For 12 crystals that contain arsenic, the effective hole mass and formation energy were computed with PBEsol+D3(BJ), using GPAW. The results are given in the table.

```
crystal               hole mass (mₑ)  formation energy (eV/atom)
SrCaAsI (Pmm2)                 0.846                      -1.180
B3SbAsP (P3m1)                 0.268                       0.057
Al3SbAsP (P3m1)                0.254                      -0.249
ZnAlAsSe (R3m)                 0.246                      -0.481
Al2SbAs (R3m)                  0.209                      -0.164
Al2GaB3As3N3 (P-62m)           0.198                      -0.026
AlGa2B3As3N3 (P-62m)           0.190                       0.096
AlGa2As2P (I-4m2)              0.181                      -0.315
AlIn2AsP2 (P3m1)               0.164                      -0.222
AlHgAsSe (R3m)                 0.101                      -0.287
Ga3SbAsP (Pmm2)                0.088                      -0.186
AlTlAsP (R3m)                  0.084                      -0.074
```

Looking at the effective hole mass column, the largest value is 0.846 mₑ for SrCaAsI and the smallest is 0.084 mₑ for AlTlAsP. Knowing the formation energy of a crystal in this table tells you little about its effective hole mass.